## Density and lattice parameter a calculated for crystals of space group P-6 that contain carbon

For 7 crystals of space group P-6 that contain carbon, the density and lattice parameter a were calculated with PBE, using Quantum ESPRESSO 7.5. The results are given in the table below. The mean atomic mass is taken from the formula of each crystal and was not calculated.

```
crystal	density (g/cm³)	a (Å)	mean atomic mass (u)
Sr2Hg2TeC	7.3	8.006	119
Ta5NbC6	12.1	5.304	89
Ta2NbC3	11.1	5.297	82
TaNbCN	10.5	5.278	75
TaNbC2	10.1	5.304	74
NbVC2	6.4	5.067	42
NbAlC2	5.1	5.229	36
```

In most cases, a larger lattice parameter a goes together with a higher mean atomic mass. One exception: TaNbC2 has a larger lattice parameter a than Ta2NbC3 (5.304 Å against 5.297 Å), while the mean atomic mass of TaNbC2 is lower (74 u against 82 u).